### Crystals of space group R-3: band gaps

This entry gives band gaps for 17 crystals of space group R-3. The values come from LDA calculations in VASP. Before these calculations, all structures had been relaxed with PBEsol. Mean atomic mass comes from the formula alone, not from the calculations.

| crystal | mean atomic mass (u) | band gap (eV) |
|---|---|---|
| MgTiF6 | 23.27 | 4.58 |
| MgZrF6 | 28.69 | 6.88 |
| AlGaO3 | 28.94 | 4.05 |
| LiNbO3 | 29.57 | 3.91 |
| CrSnF6 | 35.59 | 0.00 |
| Li2TaNbO6 | 38.37 | 2.81 |
| MgHfF6 | 39.60 | 7.29 |
| CdSnF6 | 43.14 | 3.80 |
| WTeO6 | 50.93 | 1.84 |
| CdSnO3 | 55.82 | 1.11 |
| In6WO12 | 56.04 | 2.08 |
| HfCu2WO6 | 58.54 | 0.52 |
| Zr3CN | 59.94 | 0.00 |
| Mo6PbS8 | 69.29 | 0.00 |
| IrRu3Se8 | 93.93 | 0.00 |
| Ir3RuSe8 | 109.12 | 0.00 |
| Ba2Hf7Se16 | 111.51 | 1.00 |

Mean atomic mass and band gap tend to move in opposite directions. Where the mean atomic mass is higher, the band gap is mostly smaller. In6WO12 goes against this: its mean atomic mass is higher than that of CrSnF6 (56.04 u against 35.59 u), yet its band gap is larger (2.08 eV against 0.00 eV). Mean band gap: 6.25 eV for the 3 crystals that contain magnesium, 1.51 eV for the rest.